Computed values for films that contain zinc: ionisation energy, electron affinity and band gap

Calculated ionisation energy, electron affinity and band gap are given for 10 films that contain zinc. The calculations were done with PBE in GPAW. For the structures, an earlier relaxation with r2SCAN was used.

| crystal | crystal structure | film | ionisation energy (eV) | electron affinity (eV) | band gap (eV) |
|---|---|---|---|---|---|
| Zn2SnO4(010) | Pbam | 14.6 Å | 6.16 | 4.8 | 1.34 |
| ZnCdTeSe(11-20) | R3m | 8.6 Å | 5.47 | 4.0 | 1.50 |
| ZnSiP2(110) | I-42d | 3.8 Å | 5.83 | 4.3 | 1.51 |
| ZnCdSe2(11-20) | P3m1 | 10.3 Å | 5.71 | 4.1 | 1.61 |
| ZnCd2Te3(100) | Imm2 | 6.7 Å | 5.22 | 3.6 | 1.65 |
| Zn2TeSe(11-20) | R3m | 8.3 Å | 5.41 | 3.7 | 1.75 |
| MgZn2Se3(010) | Imm2 | 18.3 Å | 6.01 | 4.1 | 1.93 |
| Zn2BeSeS2(010) | Imm2 | 16.7 Å | 5.83 | 3.2 | 2.64 |
| ZnS(001) | P4_2/mnm | 7.6 Å | 6.19 | 3.5 | 2.66 |
| ZnCdTe2(11-20) | P3m1 | 4.4 Å | 5.54 | 2.9 | 2.68 |

- Of all entries, the band gap of ZnCdTe2(11-20) is largest (2.68 eV). That of Zn2SnO4(010) is smallest (1.34 eV).
- When the crystals are compared, a larger band gap is usually matched by a smaller electron affinity.
- Against this tendency, the electron affinity of MgZn2Se3(010) (4.1 eV) is larger than that of ZnCd2Te3(100) (3.6 eV), although MgZn2Se3(010) has a larger band gap (1.93 eV against 1.65 eV).